We look at 6 crystals that contain tantalum. The table gives their volume per atom and density. The values were calculated in the chgnet package with CHGNet 0.3.0+D3(BJ). Unlike the other values, the mean atomic mass follows directly from the formula.

| crystal | structure | volume per atom (Å³) | density (g/cm³) | mean atomic mass (u) |
|---|---|---|---|---|
| Ta2O5 | I4/mmm | 19.001 | 5.52 | 63.13 |
| Ta2O5 | Cmcm | 14.223 | 7.37 | 63.13 |
| TaNbO5 | P2_1/m | 14.173 | 5.92 | 50.55 |
| TaNbO5 | Pmm2 | 14.173 | 5.92 | 50.55 |
| Li2TaSbO6 | R3 | 11.127 | 6.16 | 41.26 |
| TaAlO4 | P2/c | 10.136 | 7.42 | 45.32 |

Crystals with a higher mean atomic mass mostly have a larger volume per atom as well. Compare TaAlO4 and Li2TaSbO6. The mean atomic mass is higher for TaAlO4, 45.32 u against 41.26 u. Still, the volume per atom of TaAlO4 is smaller, 10.136 Å³ against 11.127 Å³. Of all the crystals, Ta2O5 (I4/mmm) has the largest volume per atom. It is 19.001 Å³. At the other end stands TaAlO4, with 10.136 Å³.